# Outward shift of the neighbours, maximum shift of a host atom and defect formation energy in indium vacancies

The table below lists the outward shift of the neighbours, maximum shift of a host atom and defect formation energy of 10 indium vacancies, all calculated with PET-OMat-S in UPET.

```
crystal     crystal structure                                                defect  mean outward shift of neighbours (Å)  max. shift of a host atom (Å)  defect formation energy (eV)
In5AgSe4S4              P-42m            In vacancy (next to 4 S), cell of 27 atoms                                  0.02                           0.12                         3.731
Cr6InSi                  Pm-3                          In vacancy, cell of 31 atoms                                 −0.15                           0.15                         1.455
ScInN2                   P2/m            In vacancy (site 2 of 2), cell of 23 atoms                                  0.10                           0.11                         4.303
GaInN2                   P3m1            In vacancy (site 1 of 2), cell of 31 atoms                                  0.14                           0.17                         5.820
In2CuAgS4                 I-4            In vacancy (site 1 of 2), cell of 31 atoms                                 −0.08                           0.20                         3.282
ScTaInC                 P-6m2  In vacancy (next to 6 In and 6 Ta), cell of 31 atoms                                 −0.01                           0.06                         2.205
In2O3                    Ia-3            In vacancy (site 1 of 2), cell of 39 atoms                                  0.18                           0.24                         8.595
AlInSbAs                 P3m1           In vacancy (next to 4 As), cell of 35 atoms                                 −0.23                           0.26                         2.889
GaIn2SbAs2               P3m1           In vacancy (next to 4 As), cell of 23 atoms                                 −0.28                           0.29                         2.703
In2AsP                    R3m   In vacancy (next to 3 As and 1 P), cell of 27 atoms                                 −0.30                           0.35                         3.247
```

Among the crystals in the table, the In vacancy in In2O3 has the highest defect formation energy, at 8.595 eV, and the In vacancy in Cr6InSi the lowest, at 1.455 eV. The outward shift of the neighbours and the defect formation energy tend to rise together: most crystals with a larger outward shift of the neighbours also have a higher defect formation energy. The comparison of the In vacancy in Cr6InSi with the In vacancy in In2AsP runs against this pattern. Although the In vacancy in Cr6InSi has a larger outward shift of the neighbours (−0.15 Å versus −0.30 Å), its defect formation energy of 1.455 eV is lower than that of the In vacancy in In2AsP (3.247 eV).